This memo covers 8 crystals that contain manganese. Their net spin moment per atom and density of states near the Fermi level come from PBEsol calculations run in VASP 6.6.1 and are given in the table that follows. Structural relaxation was done separately, with PBE, ahead of the calculations reported here.

\begin{tabular}{lrrr}
\hline
crystal & structure & net moment per atom (μB) & DOS within 0.2 eV of the Fermi level (states/eV per atom) \\
\hline
MnCoPdPt & Pmmm & 1.5 & 1.198 \\
MnNi4Cu3 & I4/mmm & 0.6 & 0.956 \\
MnCoAs2 & Pmn2\_1 & 0.3 & 0.857 \\
KMn2As2 & I4/mmm & 0.7 & 0.659 \\
MnAlNiSi & F-43m & 0.1 & 0.566 \\
MnAl3Ni4 & Im-3m & 0.5 & 0.565 \\
MnCo2RuPb2 & P-3m1 & 0.9 & 0.549 \\
Mn2GaAg4Si & R-3m & 1.0 & 0.334 \\
\hline
\end{tabular}

There is no clear connection here between density of states near the Fermi level and net spin moment per atom. The mean net spin moment per atom is 0.4 μB among the 3 crystals that contain nickel and 0.9 μB among those that do not. The largest net spin moment per atom in the table belongs to MnCoPdPt, and the smallest net spin moment per atom belongs to MnAlNiSi.